Outward shift of the neighbours, gap between filled and empty levels and maximum shift of a host atom for point defects in crystals that contain magnesium, as calculated

Calculations with PBEsol in VASP 6.6.1 give the outward shift of the neighbours, gap between filled and empty levels and maximum shift of a host atom for the 17 point defects in crystals that contain magnesium in the table below.

```
crystal     crystal structure                                                                      defect  mean outward shift of neighbours (Å)  gap between filled and empty levels (eV)  max. shift of a host atom (Å)
Mg4ZnO5                  C2/m                         O vacancy (next to 5 Mg and 1 Zn), cell of 29 atoms                                -0.023                                       2.8                            0.4
MgZnO2                  P-3m1                           Mg-on-Zn antisite (site 1 of 2), cell of 48 atoms                                -0.021                                       2.0                            0.0
MgZnSe2                   R3m                                         Mg-on-Zn antisite, cell of 28 atoms                                 0.098                                       1.8                            0.1
MgZn2O3                  Imm2  Zn-on-Mg antisite, +1% biaxial strain in the (100) plane, cell of 30 atoms                                 0.008                                       1.2                            0.0
MgZnCdO3               Cmc2_1                   O vacancy (next to 1 Cd, 1 Mg and 2 Zn), cell of 23 atoms                                -0.039                                       1.0                            0.7
MgI2                        –                                          I vacancy, sheet, cell of 35 atoms                                -0.059                                       0.7                            0.1
Mg3H3N                  Pm-3m                                                 H vacancy, cell of 55 atoms                                 0.028                                       0.7                            0.0
Mg2ZnCdTe4                 Pm                           Te-on-Mg antisite (site 1 of 2), cell of 32 atoms                                 0.169                                       0.6                            0.4
MgZnCd2O4                 R3m                           Mg-on-Cd antisite (site 2 of 2), cell of 32 atoms                                -0.178                                       0.4                            0.2
Mg2TaMoO6                  R3                                         Mg-on-Ta antisite, cell of 40 atoms                                 0.112                                       0.1                            0.2
Li2MgMn3O8               R-3m                         O vacancy (next to 1 Li and 3 Mn), cell of 27 atoms                                 0.287                                       0.0                            1.0
SrMg2N2                  P4mm                                                Sr vacancy, cell of 29 atoms                                -0.135                                       0.0                            1.8
Mg2Zn2CdO5                 Cm                                  Zn vacancy (site 1 of 2), cell of 29 atoms                                 0.262                                       0.0                            0.3
CaMg2Bi2                P-3m1                                         Bi-on-Mg antisite, cell of 30 atoms                                 0.238                                       0.0                            0.2
MgNiO2                   R-3m                                                 O vacancy, cell of 27 atoms                                -0.027                                       0.0                            0.1
Mg2TiO4                  Imma                                         Mg-on-Ti antisite, cell of 28 atoms                                 0.091                                       0.0                            0.1
Mg3CdTe3Se               Pmm2                                 Mg vacancy (next to 4 Te), cell of 31 atoms                                -0.317                                       0.0                            0.4
```

Of all the crystals in the table, the O vacancy in Li2MgMn3O8 has the largest outward shift of the neighbours, 0.287 Å, and the Mg vacancy in Mg3CdTe3Se the smallest, -0.317 Å. We find no clear connection between the gap between filled and empty levels and the outward shift of the neighbours of these crystals.